Calculated values of minimum direct gaps are reported here for 9 crystals of two elements. They were obtained with VASP at the HSE03 level. The crystal structures had previously been relaxed with PBE. We note that the mean atomic mass follows from the composition and was not computed.

\begin{tabular}{lrr}
\hline
crystal & mean atomic mass (u) & minimum direct gap (eV) \\
\hline
TlCl (Cmcm) & 120 & 3.2 \\
CdSe (zinc blende) & 96 & 1.3 \\
RuAs2 (Pnnm) & 84 & 1.3 \\
HfS2 (Pa-3) & 81 & 1.3 \\
In2O3 (R-3c) & 56 & 2.2 \\
AlAs (zinc blende) & 51 & 2.4 \\
KF (rock salt) & 29 & 7.7 \\
TiO2 (Pnma) & 27 & 4.4 \\
TiO2 (P4\_2/nmc) & 27 & 3.8 \\
\hline
\end{tabular}

On the whole, the mean atomic mass tends to be lower where the minimum direct gap is larger. TlCl and HfS2 provide a counterexample. The minimum direct gap of TlCl is larger (3.2 eV against 1.3 eV), but the mean atomic mass of TlCl is higher (120 u against 81 u).